# Results for crystals of space group Pnma: density, mean nearest-neighbour distance and band gap

We ran PBEsol+D3 calculations in SIESTA 5.4.2 for 11 crystals of space group Pnma. The table gives the resulting density, mean nearest-neighbour distance and band gap for each of them.

\begin{tabular}{lrrr}
\hline
crystal & density (g/cm³) & mean nearest-neighbour distance (Å) & band gap (eV) \\
\hline
BaI2 & 5.4 & 3.457 & 3.5 \\
BaBr2 & 5.1 & 3.229 & 4.4 \\
BiSI & 7.2 & 2.841 & 1.5 \\
BiSBr & 7.0 & 2.792 & 1.6 \\
BiSCl & 6.4 & 2.754 & 1.5 \\
Sb2Se3 & 6.1 & 2.734 & 0.7 \\
BiIO & 8.0 & 2.555 & 2.0 \\
Li2S & 1.9 & 2.395 & 3.7 \\
CaF2 & 3.6 & 2.292 & 7.8 \\
SbOF & 5.6 & 2.064 & 3.0 \\
NaMgF3 & 3.0 & 2.052 & 6.8 \\
\hline
\end{tabular}

- Looking at the band gap column, the values range from 0.7 eV for Sb2Se3 up to 7.8 eV for CaF2.
- The band gap and the density tend to move in opposite directions: where the band gap is larger, the density is usually lower.
- An exception: BiIO has a band gap of 2.0 eV and Sb2Se3 one of 0.7 eV, so the band gap of BiIO is larger. Even so, the density of BiIO (8.0 g/cm³) is higher than that of Sb2Se3 (6.1 g/cm³).
- The tendency also breaks down for CaF2 and Li2S. Although CaF2 has a larger band gap than Li2S, 7.8 eV versus 3.7 eV, its density of 3.6 g/cm³ is higher than the 1.9 g/cm³ of Li2S.